For this table I ran the chgnet package with CHGNet 0.3.0 on 11 crystals that contain titanium and took their density and volume per atom from the output. Unlike the other columns, the mean atomic mass needs no calculation. The formula determines it.

| crystal | structure | density (g/cm³) | volume per atom (Å³) | mean atomic mass (u) |
|---|---|---|---|---|
| TiAlN2 | P4/nmm | 4.7 | 9.08 | 25.72 |
| Sr2HfTiO6 | P4/mmm | 6.2 | 13.25 | 49.76 |
| HfTiSi2 | P2_1/m | 7.3 | 16.13 | 70.63 |
| Hf2Ti3N5 | Immm | 9.0 | 10.50 | 57.06 |
| Ti3NbN4 | I4/mmm | 6.1 | 9.96 | 36.57 |
| HfTiSiGe | P2_1/m | 8.1 | 16.70 | 81.77 |
| TiN | P6_3/mmc | 5.2 | 9.81 | 30.94 |
| Ti5Al2C3 | R-3m | 4.2 | 13.17 | 32.93 |
| Ti2N | I4_1/amd | 4.9 | 12.48 | 36.58 |
| Ti5NiSi2B | Amm2 | 4.8 | 13.89 | 40.56 |
| HfTiO4 | I4_1md | 6.9 | 11.70 | 48.39 |

I see a general trend: a higher mean atomic mass usually comes with a larger volume per atom. Compare Hf2Ti3N5 with Ti5Al2C3. The mean atomic mass of Hf2Ti3N5 is 57.06 u, that of Ti5Al2C3 32.93 u, but the volume per atom of Hf2Ti3N5, 10.50 Å³, is smaller than that of Ti5Al2C3, 13.17 Å³.

The spread in volume per atom is set by HfTiSiGe, at 16.70 Å³, and TiAlN2, at 9.08 Å³. Among the 3 crystals that contain silicon, the mean volume per atom is 15.57 Å³, compared with 11.24 Å³ for the remaining ones.